The following values of the maximum atomic spin moment and density of states near the Fermi level refer to 7 crystals that contain iron and were obtained from BLYP calculations performed with SIESTA. Relaxation of the crystal structures had been carried out beforehand with PBEsol. No calculation enters the mean atomic mass, which is determined by the formula of each crystal.

<table>
<tr><th>crystal</th><th>structure</th><th>max. spin moment of an atom (μB)</th><th>mean atomic mass (u)</th><th>DOS within 0.2 eV of the Fermi level (states/eV per atom)</th></tr>
<tr><td>YFeAsO</td><td>P4/nmm</td><td>0.001</td><td>59</td><td>0.54</td></tr>
<tr><td>Al3Fe4</td><td>I4/mmm</td><td>2.163</td><td>43</td><td>0.64</td></tr>
<tr><td>Fe5Co</td><td>Cmmm</td><td>2.529</td><td>56</td><td>0.69</td></tr>
<tr><td>MnFe6</td><td>C2/m</td><td>2.175</td><td>56</td><td>0.99</td></tr>
<tr><td>FeCoPt2</td><td>Pmmm</td><td>2.970</td><td>126</td><td>1.00</td></tr>
<tr><td>FePd6Pt</td><td>P4/mmm</td><td>3.220</td><td>111</td><td>1.08</td></tr>
<tr><td>FeNi6Pt</td><td>P4/mmm</td><td>2.758</td><td>75</td><td>1.18</td></tr>
</table>

With 3.220 μB, FePd6Pt shows the largest maximum atomic spin moment of the set, while YFeAsO, with 0.001 μB, shows the smallest. The maximum atomic spin moment and the density of states near the Fermi level tend to increase together: where the maximum atomic spin moment is larger, the density of states near the Fermi level is mostly higher too.

Fe5Co and MnFe6 illustrate that the relation is not strict: Fe5Co has the larger maximum atomic spin moment of the two (2.529 μB against 2.175 μB), yet the lower density of states near the Fermi level (0.69 states/eV per atom against 0.99 states/eV per atom). For the subset of 3 crystals that contain platinum, the average maximum atomic spin moment amounts to 2.983 μB, whereas the other crystals give an average of 1.717 μB.